Calculated shear modulus, transverse speed of sound and mean nearest-neighbour distance of crystals that contain sulfur

For 9 crystals that contain sulfur, we calculated the shear modulus, transverse speed of sound and mean nearest-neighbour distance with PET-OMat-S, using UPET 0.3.1. The results are collected in the table below.

```json
[
  {"crystal": "Al2CuAsS2", "structure": "I-4m2", "shear modulus (GPa)": 36.0, "transverse speed of sound (km/s)": 3.203, "mean nearest-neighbour distance (Å)": 2.3425},
  {"crystal": "LiGaS2", "structure": "I-42d", "shear modulus (GPa)": 23.9, "transverse speed of sound (km/s)": 2.892, "mean nearest-neighbour distance (Å)": 2.3401},
  {"crystal": "HgS", "structure": "rock salt", "shear modulus (GPa)": 21.7, "transverse speed of sound (km/s)": 1.560, "mean nearest-neighbour distance (Å)": 2.7898},
  {"crystal": "Li2AlInSeS3", "structure": "P1", "shear modulus (GPa)": 19.3, "transverse speed of sound (km/s)": 2.517, "mean nearest-neighbour distance (Å)": 2.3647},
  {"crystal": "MgCd3S4", "structure": "P-43m", "shear modulus (GPa)": 18.4, "transverse speed of sound (km/s)": 2.140, "mean nearest-neighbour distance (Å)": 2.5109},
  {"crystal": "MgZnCd6Se5S3", "structure": "Cm", "shear modulus (GPa)": 17.1, "transverse speed of sound (km/s)": 1.892, "mean nearest-neighbour distance (Å)": 2.5533},
  {"crystal": "Cd4Hg2Se3S3", "structure": "P3m1", "shear modulus (GPa)": 15.4, "transverse speed of sound (km/s)": 1.631, "mean nearest-neighbour distance (Å)": 2.6112},
  {"crystal": "Mn2TeS", "structure": "Cm", "shear modulus (GPa)": 10.8, "transverse speed of sound (km/s)": 1.604, "mean nearest-neighbour distance (Å)": 2.5151},
  {"crystal": "Li3NbS4", "structure": "P-43m", "shear modulus (GPa)": 6.3, "transverse speed of sound (km/s)": 1.877, "mean nearest-neighbour distance (Å)": 2.3837}
]
```

In most cases, the crystal with the higher transverse speed of sound has the smaller mean nearest-neighbour distance. An example that does not fit is Al2CuAsS2, whose transverse speed of sound (3.203 km/s) is higher than that of LiGaS2 (2.892 km/s), although its mean nearest-neighbour distance (2.3425 Å) is larger than that of LiGaS2 (2.3401 Å). Of all entries, Al2CuAsS2 has the highest transverse speed of sound (3.203 km/s), while HgS has the lowest (1.560 km/s). Not every crystal here is known to be makeable. Calculations of this kind cannot show that, and some of these crystals exist only on paper.